Values of band gap, volume per atom and formation energy for 10 crystals that contain fluorine. They were calculated in GPAW with PBE.

| crystal | band gap (eV) | volume per atom (Å³) | formation energy (eV/atom) |
|---|---|---|---|
| Mg3NF3 (Pm-3m) | 3.67 | 10.92 | -2.5310 |
| NaF (rock salt) | 6.12 | 12.94 | -2.7059 |
| Al2InF9 (P-3m1) | 5.25 | 14.05 | -3.1368 |
| K2PtF6 (P-3m1) | 2.54 | 15.94 | -2.1528 |
| SnF2 (fluorite) | 3.29 | 17.01 | -2.1768 |
| AgPbF6 (P-1) | 0.00 | 17.87 | -1.5923 |
| Zn3Ge3P4F4 (Imm2) | 0.00 | 19.26 | -0.7207 |
| KF (rock salt) | 5.98 | 19.83 | -2.7076 |
| BaF2 (fluorite) | 6.64 | 20.53 | -3.8587 |
| Cs2AuF4 (I4/mmm) | 0.00 | 23.35 | -1.9264 |

The band gap mostly runs against the formation energy. A higher formation energy tends to mean a smaller band gap. An example that breaks the trend is NaF, whose formation energy of -2.7059 eV/atom is higher than the -3.1368 eV/atom of Al2InF9, but whose band gap of 6.12 eV is larger than the 5.25 eV of Al2InF9.